**Change in volume per atom and distance to the site's neighbours for a set of point defects in crystals that contain oxygen**

For 12 point defects in crystals that contain oxygen, the change in volume per atom and distance to the site's neighbours were calculated with MACE-MPA-0 using MACE. The results are given below.

```
crystal     crystal structure                                          defect  change in volume (%)  mean distance to neighbours (Å)
HfTi3O8                  P2/m                                         6.25% F                  1.57                             2.15
InCu3O2                    P2                                         12.5% N                 −4.52                             1.85
In3BiO6                    R3                      Pb-doped, cell of 30 atoms                  3.12                             2.52
ScSbO4                   Cmmm                      Sn-doped, cell of 24 atoms                  0.47                             2.10
TaNb2BiO10               Amm2                      Hf-doped, cell of 28 atoms                  0.80                             2.02
AlGaAg2O4               P-3m1                      Ge-doped, cell of 32 atoms                 −0.26                             1.95
BaSrVSbO6               F-43m                      Rb-doped, cell of 40 atoms                 −0.47                             2.98
SiGeSn2O8                C2/m                      Bi-doped, cell of 36 atoms                  2.26                             2.20
SrRuO3                   Imma                       K-doped, cell of 30 atoms                 −0.36                             2.70
CdO                 rock salt                                          25% Cr                 −3.14                             2.36
ZnO                 rock salt                                         6.25% H                  0.05                             2.15
Ta2O5                    Cmmm  10% N, +0.8% biaxial strain in the (001) plane                  0.51                             1.90
```

The change in volume per atom varies without clear dependence on the distance to the site's neighbours in this table.